# Computed surface energy and mean nearest-neighbour distance for films with (11-20) faces

The table gives the surface energy and mean nearest-neighbour distance calculated for 12 films with (11-20) faces. The calculations were performed with MACE at the MACE-MPA-0 level.

| crystal | crystal structure | film | surface energy (J/m²) | mean nearest-neighbour distance (Å) |
|---|---|---|---|---|
| CsLuS2(11-20) | R-3m | 6.0 Å | 0.59 | 2.835 |
| HgCdTe2(11-20) | P3m1 | 7.0 Å | 0.12 | 2.818 |
| SrMg2As2(11-20) | P-3m1 | 13.2 Å | 0.75 | 2.754 |
| InAlSb2(11-20) | R3m | 11.2 Å | 0.45 | 2.712 |
| Hg2AsI(11-20) | R3m | 6.7 Å | 0.04 | 2.628 |
| CuAu(11-20) | WC type | 4.3 Å | 0.94 | 2.569 |
| CoPt(11-20) | WC type | 8.0 Å | 2.02 | 2.493 |
| CoPd(11-20) | R-3m | 5.4 Å | 1.67 | 2.479 |
| Al2Co(11-20) | CdI2 type | 4.1 Å | 1.62 | 2.347 |
| TaNbC2(11-20) | P-6m2 | 6.1 Å | 2.17 | 2.135 |
| Si2GeC(11-20) | R3m | 5.3 Å | 1.10 | 1.993 |
| ScAlN2(11-20) | P3m1 | 8.3 Å | 1.40 | 1.908 |

Among the crystals considered, TaNbC2(11-20) has the highest surface energy, at 2.17 J/m², while the lowest surface energy, 0.04 J/m², is obtained for Hg2AsI(11-20). A tendency for the mean nearest-neighbour distance to be smaller in crystals whose surface energy is higher can be seen in the table. An exception is found for CoPt(11-20) and Si2GeC(11-20). The surface energy of CoPt(11-20) is higher (2.02 J/m² against 1.10 J/m²), yet its mean nearest-neighbour distance is larger (2.493 Å against 1.993 Å). Averaged over the 3 crystals that contain cobalt, the surface energy is 1.77 J/m². For the rest of the table, the average is 0.84 J/m².